Calculated with PET-MAD-S 1.6 in UPET, the mean nearest-neighbour distance, formation energy and density of 10 crystals that contain sulfur are set out below. The mean atomic mass requires no calculation, being determined by the formula.

```
crystal      structure  mean nearest-neighbour distance (Å)  formation energy (eV/atom)  mean atomic mass (u)  density (g/cm³)
Mg3ZnSe2S2      I4/mmm                               2.6476                     -1.3242                    45            3.993
Na2V3TeS6        P-62m                               2.4510                     -1.1315                    43            3.806
MgZn2CdS4           Pm                               2.3713                     -1.1260                    49            3.793
Cs2HgS2           Pbam                               2.8261                     -1.0558                   106            4.705
Cd3Se2S           Imm2                               2.5837                     -0.7828                    88            5.285
NbS           P6_3/mmc                               2.3955                     -0.6733                    62            5.557
Pb10Te5SeS4       Cmmm                               3.0297                     -0.5601                   146            7.718
Sn2SeS          P4/mmm                               2.9664                     -0.4093                    87            5.539
CdSn4Te3S2        I4mm                               2.8700                     -0.3340                   103            5.908
GeBiSbS4         I-4m2                               2.7389                     -0.2024                    76            5.272
```

The densities and formation energies broadly rise together: crystals with a higher density mostly show a higher formation energy. Compare NbS with GeBiSbS4: the density is 5.557 g/cm³ for NbS and 5.272 g/cm³ for GeBiSbS4, so higher for NbS, whereas the formation energy of NbS, -0.6733 eV/atom, is lower than that of GeBiSbS4, -0.2024 eV/atom. Mg3ZnSe2S2 and MgZn2CdS4 likewise break the trend. The density of Mg3ZnSe2S2 is higher, at 3.993 g/cm³ compared with 3.793 g/cm³, whereas its formation energy is lower: -1.3242 eV/atom against -1.1260 eV/atom for MgZn2CdS4. The values of formation energy span the interval between Mg3ZnSe2S2, with -1.3242 eV/atom, and GeBiSbS4, with -0.2024 eV/atom. A nearly identical density need not mean a similar formation energy, as Cd3Se2S (5.285 g/cm³, -0.7828 eV/atom) and GeBiSbS4 (5.272 g/cm³, -0.2024 eV/atom) show.